### Computed ionisation energy, mean nearest-neighbour distance and minimum direct gap for films that contain selenium

The 9 films that contain selenium in the table were treated with r2SCAN in VASP, and their ionisation energy, mean nearest-neighbour distance and minimum direct gap are given as calculated.

```
crystal          crystal structure    film  ionisation energy (eV)  mean nearest-neighbour distance (Å)  minimum direct gap (eV)
Sn4PbSe5(110)               I4/mmm   6.0 Å                     4.2                               2.7292                      1.1
InAgSe2(11-20)                P3m1   6.4 Å                     5.5                               2.5508                      1.3
Tl3AsSe3(11-20)                R3m  14.7 Å                     4.8                               2.6937                      1.3
Cd2TeSe(010)                Pmn2_1   8.9 Å                     5.7                               2.6765                      1.7
SrMgSe2(110)                P4/mmm  11.8 Å                     4.7                               2.8020                      1.7
ZnHgSe2(11-20)                 R3m   4.1 Å                     5.9                               2.4373                      2.0
LaSeF(11-20)              P6_3/mmc   8.4 Å                     5.2                               2.5725                      2.5
Li2Se(111)            antifluorite  10.3 Å                     4.8                               2.5621                      3.8
BeSe(110)              zinc blende   3.6 Å                     6.6                               2.1296                      4.6
```

Among these crystals, the ionisation energy is highest for BeSe(110) (6.6 eV) and lowest for Sn4PbSe5(110) (4.2 eV). Crystals with a higher ionisation energy tend to have a smaller mean nearest-neighbour distance. Compared with Li2Se(111), Cd2TeSe(010) has a higher ionisation energy (5.7 eV against 4.8 eV) but a larger mean nearest-neighbour distance (2.6765 Å against 2.5621 Å), contrary to the trend.